## Computed values of minimum direct gap and effective hole mass for crystals that contain zinc

Every value in the table below is a calculated one: GPAW was used with PBEsol to obtain the minimum direct gap and effective hole mass of 9 crystals that contain zinc.

```
crystal            minimum direct gap (eV)  hole mass (mₑ)
ZnGeO3 (R-3)                          2.48            2.00
MgTi2ZnO6 (Cm)                        3.67            1.36
Na2Zn2CS (P4mm)                       0.98            0.85
MgZn5O6 (C222)                        1.01            0.53
ZnGa2S4 (I-4)                         2.25            0.43
MgZn2CdS4 (I-42m)                     1.99            0.43
ZnBeSe2 (R3m)                         2.24            0.32
MgZnCd2Se4 (P3m1)                     0.84            0.27
Zn3TeSeS (P3m1)                       0.38            0.22
```

Crystals with a larger effective hole mass tend to have a larger minimum direct gap as well, although the trend is not strict. One exception is worth pointing out: Na2Zn2CS has a larger effective hole mass than ZnBeSe2 (0.85 mₑ against 0.32 mₑ), but its minimum direct gap is smaller, 0.98 eV compared with 2.24 eV.